Data set: volume per atom and Fermi velocity of crystals that contain gold

For 8 crystals that contain gold, we report the volume per atom and Fermi velocity as obtained from calculations with revPBE+D3(BJ), run in CP2K 2026.2.

| crystal | volume per atom (Å³) | mean Fermi velocity (×10⁵ m/s) |
|---|---|---|
| CuAuSb2 (P-3m1) | 20.7 | 8.133 |
| Ag3Au (Cu3Au type) | 16.4 | 11.009 |
| AuBiSe2 (R-3m) | 23.2 | 7.169 |
| CuAuSn2 (P-3m1) | 20.3 | 11.393 |
| AuSbS2 (P4mm) | 21.0 | 10.620 |
| AuHg3 (Cu3Au type) | 20.8 | 9.711 |
| AuBiS2 (P3m1) | 25.3 | 5.014 |
| AuBiSe2 (P3m1) | 27.5 | 3.898 |

The Fermi velocity ranges from 3.898 ×10⁵ m/s for AuBiSe2 (P3m1) up to 11.393 ×10⁵ m/s for CuAuSn2. A larger volume per atom mostly goes together with a lower Fermi velocity in this set, with some exceptions. Set against CuAuSb2, AuSbS2 breaks the pattern: with 21.0 Å³ its volume per atom is larger than the 20.7 Å³ of CuAuSb2, but with 10.620 ×10⁵ m/s its Fermi velocity is higher than the 8.133 ×10⁵ m/s of CuAuSb2. The mean Fermi velocity is 5.360 ×10⁵ m/s among the 3 crystals that contain bismuth and 10.173 ×10⁵ m/s among the rest. With volumes per atom of 20.7 Å³ and 20.3 Å³, CuAuSb2 and CuAuSn2 are almost alike in this respect, yet their Fermi velocities differ clearly, at 8.133 ×10⁵ m/s and 11.393 ×10⁵ m/s.